Table: density of states near the Fermi level and work function of films that contain gallium

For 12 films that contain gallium, the density of states near the Fermi level and work function were calculated with LDA using VASP 6.6.1. The results are tabulated below. Before these runs, the structures had been relaxed using PBEsol.

| crystal | crystal structure | film | DOS within 0.2 eV of the Fermi level (states/eV per atom) | work function (eV) |
|---|---|---|---|---|
| LaGa2(11-20) | P6/mmm | 10.7 Å | 0.9 | 4.073 |
| Al2GaAs3(001) | Immm | 22.4 Å | 0.5 | 4.887 |
| Ta3Ga2(100) | – | 10 Å, Ga at the surface | 0.7 | 4.653 |
| Zr3Ga2(100) | P4/mbm | 10.9 Å | 1.3 | 3.921 |
| MnGaNi2(100) | I4/mmm | 5.6 Å | 0.7 | 4.740 |
| GaSb(100) | I-4m2 | 16.4 Å | 0.4 | 4.408 |
| Ta9Ga4Pb2(100) | – | 10 Å, Pb at the surface | 0.6 | 4.372 |
| Ga4In2Cu3Au9(110) | – | 8 Å, Ga at the surface | 0.4 | 4.999 |
| GaRu3(0001) | P6_3/mmc | 10.8 Å | 1.3 | 5.064 |
| AlGa2Fe4(001) | – | 10 Å, Ga at the surface | 0.8 | 4.285 |
| Li3Ga2(10-11) | R-3m | 10.9 Å | 0.3 | 3.182 |
| GaFe3(110) | Fm-3m | 8.0 Å | 1.0 | 5.045 |

Ga4In2Cu3Au9(110) and GaFe3(110) had nearly the same work function (4.999 eV and 5.045 eV) but clearly different values of density of states near the Fermi level (0.4 states/eV per atom and 1.0 states/eV per atom). No clear tendency linked the density of states near the Fermi level to the work function among these crystals.